For 7 crystals that contain nickel we calculated band gap, volume per atom and effective hole mass with SCAN, using VASP, and collected the results in the table. The mean atomic mass needs no calculation, since the formula already fixes it.

\begin{tabular}{lrrrrr}
\hline
crystal & structure & band gap (eV) & mean atomic mass (u) & volume per atom (Å³) & hole mass (mₑ) \\
\hline
SrNiWPbO6 & F-43m & 2.5 & 63 & 12.3 & 0.678 \\
NiWPb2O6 & Fm-3m & 2.3 & 75 & 12.3 & 0.682 \\
TiNiGe & half-Heusler & 0.7 & 60 & 14.6 & 0.804 \\
Ti4NiPt3Ge4 & R3m & 1.0 & 94 & 16.5 & 0.752 \\
Hf4NiPt3Ge4 & R3m & 1.0 & 137 & 18.1 & 0.418 \\
ZrHfNi2Sn2 & R3m & 0.5 & 104 & 18.6 & 0.524 \\
Zr4NiPt3Ge4 & R3m & 1.1 & 108 & 18.6 & 0.478 \\
\hline
\end{tabular}

There is a tendency for the effective hole mass to be smaller in crystals whose mean atomic mass is higher. The tendency does not hold for Ti4NiPt3Ge4 and SrNiWPbO6. The mean atomic mass of Ti4NiPt3Ge4 is higher, at 94 u against 63 u, but its effective hole mass is larger: 0.752 mₑ against 0.678 mₑ. The largest effective hole mass in the table belongs to TiNiGe, at 0.804 mₑ. At the other end is Hf4NiPt3Ge4, with 0.418 mₑ. Averaged over the 3 crystals that contain platinum, the effective hole mass is 0.549 mₑ, against 0.672 mₑ for the rest.